For 16 crystals that contain titanium we list here the minimum optical phonon frequency and maximum zone-centre phonon frequency without LO shift, which were obtained from calculations with SevenNet-0, carried out in SevenNet.

| crystal | min. optical phonon at Γ (cm⁻¹) | max. phonon at Γ, no LO shift (cm⁻¹) |
|---|---|---|
| HfTiSe4 (Pc) | 34 | 229.6 |
| TiCu2Mo (P-6m2) | 70 | 245.8 |
| TiAl2Ni (I4/mmm) | -93 | 258.3 |
| TiAlCu (half-Heusler) | 264 | 273.9 |
| Ti3Al8W (Amm2) | 60 | 284.5 |
| Ti4TeO3 (P-6m2) | 55 | 353.9 |
| TiWSi4 (Amm2) | 113 | 354.5 |
| Zr2TiN3 (P2_1/m) | 120 | 517.3 |
| HfTi2CN2 (Imm2) | 127 | 565.5 |
| TiTa4WC6 (C2/m) | 64 | 619.1 |
| KLaTi2O6 (Amm2) | 58 | 687.6 |
| TiIr3O8 (P2/m) | -165 | 707.3 |
| TiVO4 (I4_1md) | -80 | 708.9 |
| BaTiAl2O6 (Imm2) | -138 | 826.2 |
| Ca2ZrTiO6 (R3m) | -202 | 835.8 |
| TiSiO4 (Cmmm) | 163 | 843.2 |

As far as this set of crystals is concerned, the minimum optical phonon frequency gives no clear indication of the maximum zone-centre phonon frequency without LO shift. The highest minimum optical phonon frequency in the table belongs to TiAlCu and the lowest to Ca2ZrTiO6, the two values being 264 cm⁻¹ and -202 cm⁻¹. Grouping the crystals shows a mean minimum optical phonon frequency of -44 cm⁻¹ for the 7 that contain oxygen, set against 84 cm⁻¹ for all the others. The phonon frequencies are listed in the table below, with imaginary frequencies written as negative numbers by convention, so any negative entry marks a structure that is unstable in this form.